# Calculated minimum direct gap and ionisation energy for films that contain oxygen

Using the unnamed code with HISS+SOC, the minimum direct gap and ionisation energy were calculated for 12 films that contain oxygen. The table below shows what came out. These calculations did not relax the structures themselves. The structures had already been relaxed with HSE06.

| crystal | crystal structure | film | minimum direct gap (eV) | ionisation energy (eV) |
|---|---|---|---|---|
| Ba4P2O(110) | Cmce | 6.5 Å | 1.40 | 2.831 |
| Ca2PtO4(100) | Pbam | 11.4 Å | 2.27 | 5.746 |
| CdSnO3(11-20) | R3c | 11.1 Å | 3.12 | 8.091 |
| InBiO3(11-20) | R3c | 8.8 Å | 4.02 | 7.302 |
| Ba3Lu2O6(101) | I4/mmm | 8.4 Å | 4.46 | 5.448 |
| Bi2SeO6(110) | Ccce | 5.3 Å | 4.59 | 7.688 |
| BiVO4(100) | I4_1/amd | 7.3 Å | 4.66 | 8.698 |
| CaSnO3(10-11) | R-3 | 9.1 Å | 4.67 | 6.660 |
| NbGaO4(010) | P2/c | 16.7 Å | 5.35 | 9.230 |
| TaGaO4(010) | P2/c | 16.7 Å | 5.84 | 9.457 |
| ScZrTaO6(100) | P4_2nm | 9.6 Å | 6.03 | 9.524 |
| HfO2(010) | Pnma | 8.2 Å | 6.47 | 8.904 |

There is a tendency in the table: where the ionisation energy is higher, the minimum direct gap is usually larger as well. It is a tendency, not a strict law, so some crystals may not follow it. CdSnO3(11-20) does not follow this pattern. Its ionisation energy of 8.091 eV is higher than the 6.660 eV of CaSnO3(10-11), yet its minimum direct gap, 3.12 eV, is smaller than that of CaSnO3(10-11) (4.67 eV). Among these crystals, the minimum direct gap is largest for HfO2(010), where it reaches 6.47 eV. It is smallest for Ba4P2O(110), at 1.40 eV.